## Work function and density of states near the Fermi level across films with (010) faces

This table lists 11 films with (010) faces. For each one it gives the work function and density of states near the Fermi level. All values were calculated with RPBE in VASP. One thing to know: the crystal structures came from an earlier relaxation with PBEsol.

| crystal | crystal structure | film | work function (eV) | DOS within 0.2 eV of the Fermi level (states/eV per atom) |
|---|---|---|---|---|
| PdPtSiGe(010) | P2_1/m | 7.2 Å | 4.52 | 0.361 |
| MgAl2Cu2(010) | – | 9 Å, Mg at the surface | 3.60 | 0.411 |
| PdSe2(010) | Pa-3 | 12.5 Å | 4.71 | 0.461 |
| NbWO4(010) | Cmmm | 14.1 Å | 4.75 | 0.488 |
| Ta2AsP(010) | Imm2 | 10.2 Å | 4.55 | 0.512 |
| IrTe2(010) | C2/m | 6.0 Å | 4.78 | 0.596 |
| NbSb2(010) | C2/m | 7.2 Å | 4.26 | 0.616 |
| TiNbSi4(010) | Amm2 | 5.3 Å | 4.44 | 0.673 |
| NbMnP(010) | Pnma | 7.1 Å | 4.18 | 0.869 |
| Nb2AsP(010) | Imm2 | 5.1 Å | 4.26 | 0.904 |
| CoNiRu(010) | Imm2 | 8.8 Å | 4.87 | 1.661 |

The density of states near the Fermi level runs from 0.361 states/eV per atom for PdPtSiGe(010) up to 1.661 states/eV per atom for CoNiRu(010). What about the work function and the density of states near the Fermi level? In this table I don't see a clear link between them.